Computed values of the substitution energy and density of states near the Fermi level are given for 12 point defects in crystals that contain carbon. We used PBE within Quantum ESPRESSO 7.5.

```
crystal   crystal structure                                                                  defect  substitution energy (eV)  DOS within 0.4 eV of the Fermi level (states/eV per atom)
Zr4WC5                 R-3m                                              Ta-doped, cell of 40 atoms                       0.4                                                        0.2
Nb2C              CdI2 type                                               N-doped, cell of 27 atoms                      −1.1                                                        0.5
TaNb3C3                 R3m                                              Zr-doped, cell of 28 atoms                      −0.1                                                        0.4
Ti2C                   R-3m                                               O-doped, cell of 36 atoms                      −3.2                                                        0.7
Ti2CN                  R-3m                                              Zr-doped, cell of 28 atoms                       0.4                                                        0.3
HfTaNbC3              P-3m1                                              Zr-doped, cell of 36 atoms                       0.2                                                        0.3
Ge3C                  P-3m1                                              Sb-doped, cell of 32 atoms                       1.4                                                        0.2
TaSiC2                 P3m1                                              As-doped, cell of 36 atoms                       0.3                                                        0.4
Si3C                   P3m1                                              As-doped, cell of 32 atoms                       0.5                                                        0.2
TiTa2C3                C2/m  Ge-doped, −0.75% biaxial strain in the (11-20) plane, cell of 24 atoms                       4.8                                                        0.3
Ta3CN2                P-6m2                                              Nb-doped, cell of 24 atoms                       0.0                                                        0.4
LiB2C4                 Cmmm                                              Al-doped, cell of 28 atoms                       1.9                                                        0.2
```

In most cases, the crystals with a higher density of states near the Fermi level have a lower substitution energy. An exception appears for Ge-doped TiTa2C3 and Ta-doped Zr4WC5. Their densities of states near the Fermi level are 0.3 states/eV per atom and 0.2 states/eV per atom, so the density of states near the Fermi level of Ge-doped TiTa2C3 is higher. Their substitution energies are 4.8 eV and 0.4 eV, so the substitution energy of Ge-doped TiTa2C3 is higher. The substitution energy spans from −3.2 eV for O-doped Ti2C to 4.8 eV for Ge-doped TiTa2C3. Defect energies are for neutral defects. Atoms are exchanged with the pure elements.